**Table of surface energy and mean nearest-neighbour distance: films that contain tantalum**

The table collects calculated surface energy and mean nearest-neighbour distance for 10 films that contain tantalum. The method was EAM, and the program LAMMPS 22 Jul 2025.

```
crystal       crystal structure    film  surface energy (J/m²)  mean nearest-neighbour distance (Å)
TaCo2(10-10)           P6_3/mmc   8.1 Å                   2.35                                 2.47
TaNi3(100)                 Pmmn   8.5 Å                   2.09                                 2.48
TaAlCo2(110)            Heusler   4.2 Å                   1.51                                 2.55
Ta3Mo2(010)                Fmmm   4.6 Å                   2.04                                 2.73
TiTa2(0001)               P-3m1   8.5 Å                   2.35                                 2.73
TaWMo2(010)                Cmm2   9.1 Å                   2.22                                 2.73
TaW(010)                   P2/m  11.3 Å                   2.26                                 2.75
Ta8Pd(100)               I4/mmm   4.8 Å                   2.49                                 2.75
Ta2Mo5(001)              I4/mmm  11.1 Å                   2.33                                 2.76
ZrTa2(100)               I4/mmm   8.4 Å                   2.10                                 2.85
```

No crystal in the table exceeds ZrTa2(100) in mean nearest-neighbour distance, which reaches 2.85 Å there, and none falls below TaCo2(10-10), at 2.47 Å. In this table, surface energy and mean nearest-neighbour distance show no clear relation to each other.